# Poisson's ratio, minimum optical phonon frequency, volume per atom and Debye temperature for a set of crystals that contain rhenium

I ran PET-OMat-S calculations in UPET for 11 crystals that contain rhenium, and the table below gives the Poisson's ratio, minimum optical phonon frequency, volume per atom and Debye temperature that came out of them.

| crystal | Poisson's ratio | min. optical phonon at Γ (cm⁻¹) | volume per atom (Å³) | elastic Debye temperature (K) |
|---|---|---|---|---|
| TiReSnTe6 (Cm) | 0.2464 | 40.5 | 32.09 | 143 |
| YRh2ReSi2 (Cmmm) | 0.2792 | 68.8 | 16.45 | 420 |
| TaReW2 (F-43m) | 0.2926 | 155.4 | 16.29 | 354 |
| Ta2Re3 (R-3m) | 0.2992 | 131.0 | 16.21 | 345 |
| Re5Mo3 (P4/mmm) | 0.3575 | −102.5 | 15.38 | 324 |
| Ta2ReMoP4 (P3m1) | 0.2606 | 91.9 | 15.10 | 451 |
| NiPt2Re (P4/mmm) | 0.3736 | 72.5 | 14.35 | 284 |
| ReO3 (ReO3 type) | 0.2803 | 349.9 | 13.62 | 570 |
| BaSrMgReO6 (F-43m) | 0.2728 | 54.8 | 13.20 | 449 |
| CoReP (Pnma) | 0.2766 | 123.2 | 11.92 | 484 |
| ScReC2 (P6_3/mmc) | 0.2368 | 97.4 | 10.85 | 618 |

The volume per atom and the Debye temperature broadly run against each other here, so that a larger volume per atom usually comes with a lower Debye temperature. Not every pair fits, though. YRh2ReSi2 has a volume per atom of 16.45 Å³ and NiPt2Re one of 14.35 Å³, so YRh2ReSi2 is the one with the larger volume per atom, and still its Debye temperature of 420 K is higher than the 284 K of NiPt2Re. ScReC2 comes out with the highest Debye temperature in the table (618 K), and TiReSnTe6 with the lowest Debye temperature (143 K). When you go through the phonon frequencies in the table, keep in mind that a negative number marks an imaginary mode, which means this form of the structure is not stable.